The volume per atom and density of crystals of space group P-4m2

The following table gathers calculated volume per atom and density for 11 crystals of space group P-4m2. The calculations were performed in VASP at the PBE level. The mean atomic mass is not a result of the calculations but follows directly from the chemical formula.

```json
[
  {"crystal": "InAlSb2", "volume per atom (Å³)": 33.2, "density (g/cm³)": 4.82, "mean atomic mass (u)": 96},
  {"crystal": "HfWSi3", "volume per atom (Å³)": 19.6, "density (g/cm³)": 7.55, "mean atomic mass (u)": 89},
  {"crystal": "ZnBe2Te5", "volume per atom (Å³)": 28.5, "density (g/cm³)": 5.26, "mean atomic mass (u)": 90},
  {"crystal": "B2BiP", "volume per atom (Å³)": 15.8, "density (g/cm³)": 6.89, "mean atomic mass (u)": 65},
  {"crystal": "GaIn5As6", "volume per atom (Å³)": 28.8, "density (g/cm³)": 5.26, "mean atomic mass (u)": 91},
  {"crystal": "Si3Ge", "volume per atom (Å³)": 21.2, "density (g/cm³)": 3.08, "mean atomic mass (u)": 39},
  {"crystal": "Be2S3", "volume per atom (Å³)": 16.7, "density (g/cm³)": 2.27, "mean atomic mass (u)": 23},
  {"crystal": "MgCd2Se3", "volume per atom (Å³)": 27.3, "density (g/cm³)": 4.93, "mean atomic mass (u)": 81},
  {"crystal": "Zr2BN3", "volume per atom (Å³)": 10.6, "density (g/cm³)": 6.14, "mean atomic mass (u)": 39},
  {"crystal": "Y2SiO", "volume per atom (Å³)": 20.8, "density (g/cm³)": 4.44, "mean atomic mass (u)": 55},
  {"crystal": "Ga2GeSe3", "volume per atom (Å³)": 24.8, "density (g/cm³)": 5.00, "mean atomic mass (u)": 75}
]
```

The volume per atom and the mean atomic mass broadly rise together: where the one is larger, the other is usually higher as well. Compare Si3Ge with B2BiP. With 21.2 Å³ against 15.8 Å³, Si3Ge has a larger volume per atom, yet its mean atomic mass of 39 u is lower than the 65 u of B2BiP. No crystal in the table exceeds InAlSb2 in volume per atom (33.2 Å³), and none falls below Zr2BN3 (10.6 Å³).